## Computed formation energy and band gap for crystals that contain oxygen

For 11 crystals that contain oxygen, the formation energy and band gap were calculated with optB88-vdW using SIESTA 5.4.2. The results are tabulated below.

| crystal | structure | formation energy (eV/atom) | band gap (eV) |
|---|---|---|---|
| KZr2BiO6 | P4/mmm | -2.96 | 2.0 |
| K4Bi2O5 | Amm2 | -1.50 | 0.0 |
| IrO2 | Pa-3 | -1.12 | 0.0 |
| PbO | zinc blende | -1.08 | 0.5 |
| HfTiO4 | I4_1/a | -3.65 | 3.1 |
| LuScBr2O2 | P4mm | -3.21 | 3.3 |
| KLaHf2O6 | Pmm2 | -3.74 | 3.5 |
| Li2TaNbO6 | C2 | -2.87 | 3.5 |
| In2NiSnO6 | P-6m2 | -1.45 | 0.0 |
| Ti2SnPb3O9 | P4/mmm | -2.27 | 1.9 |
| BaSn3Pb2O9 | P4/mmm | -1.90 | 0.3 |

Crystals with a larger band gap mostly had a lower formation energy. PbO (band gap 0.5 eV, formation energy -1.08 eV/atom) and K4Bi2O5 (band gap 0.0 eV, formation energy -1.50 eV/atom) did not fit: the crystal with the larger band gap had the higher formation energy. Li2TaNbO6 and HfTiO4 formed a further exception. Li2TaNbO6 had the larger band gap (3.5 eV against 3.1 eV), yet its formation energy was higher (-2.87 eV/atom against -3.65 eV/atom).